### Ionisation energy, minimum direct gap and electron affinity across films with (010) faces

The table lists the ionisation energy, minimum direct gap and electron affinity of 8 films with (010) faces, all calculated with optB88-vdW in VASP 6.6.1. All crystals entered the calculations in structures previously relaxed with PBEsol.

```
crystal,crystal structure,film,ionisation energy (eV),minimum direct gap (eV),electron affinity (eV)
In3As2P(010),Imm2,12.8 Å,5.1,0.66,4.4
GeSnTeSe(010),R3m,8.4 Å,4.9,0.72,4.3
Sn2TeS(010),Cm,8.5 Å,4.8,0.79,4.0
AlGa2As3(010),Imm2,18.1 Å,5.3,1.09,4.4
Al2In3SbAs4(010),Cm,8.5 Å,5.2,1.13,4.2
Ge5Te2Se2S(010),Cm,4.0 Å,5.2,1.39,3.8
Sc2InN3(010),Immm,9.1 Å,4.3,1.41,3.1
AlBN2(010),Cm,5.4 Å,5.4,2.20,3.3
```

The electron affinity and the minimum direct gap tend to move in opposite directions. Where the electron affinity is larger, the minimum direct gap is mostly smaller. AlGa2As3(010) and GeSnTeSe(010) go against this tendency. AlGa2As3(010) has the larger electron affinity (4.4 eV against 4.3 eV), yet its minimum direct gap, 1.09 eV, is larger than that of GeSnTeSe(010), 0.72 eV. The mean electron affinity is 4.3 eV for the 3 crystals that contain arsenic and 3.7 eV for the remaining ones.